Calculated minimum direct gaps for 9 crystals of two elements. Method: G0W0@LDA. Code: ABINIT. Crystal structures: relaxed with r2SCAN first. The values here were calculated on those. Not computed: mean atomic mass. It is fixed by the formula.

| crystal | structure | mean atomic mass (u) | minimum direct gap (eV) |
|---|---|---|---|
| Au2S | Pn-3m | 142.00 | 2.786 |
| Rb2Te | antifluorite | 99.51 | 3.398 |
| Rb2Se | antifluorite | 83.30 | 3.411 |
| WO3 | ReO3 type | 57.96 | 2.373 |
| SiGe | P-6m2 | 50.36 | 0.894 |
| ZrO2 | fluorite | 41.07 | 5.309 |
| CaCl2 | rutile | 36.99 | 8.136 |
| GeO2 | rutile | 34.88 | 3.722 |
| SiO2 | I-42d | 20.03 | 9.168 |

As mean atomic mass goes up, minimum direct gap mostly goes down. A few rows do not fit. Not all pairs follow. For Rb2Te, mean atomic mass is 99.51 u and minimum direct gap is 3.398 eV. For SiGe, mean atomic mass is 50.36 u and minimum direct gap is 0.894 eV. So the higher mean atomic mass comes with the larger minimum direct gap here. For minimum direct gap, SiO2 is at the top with 9.168 eV and SiGe at the bottom with 0.894 eV.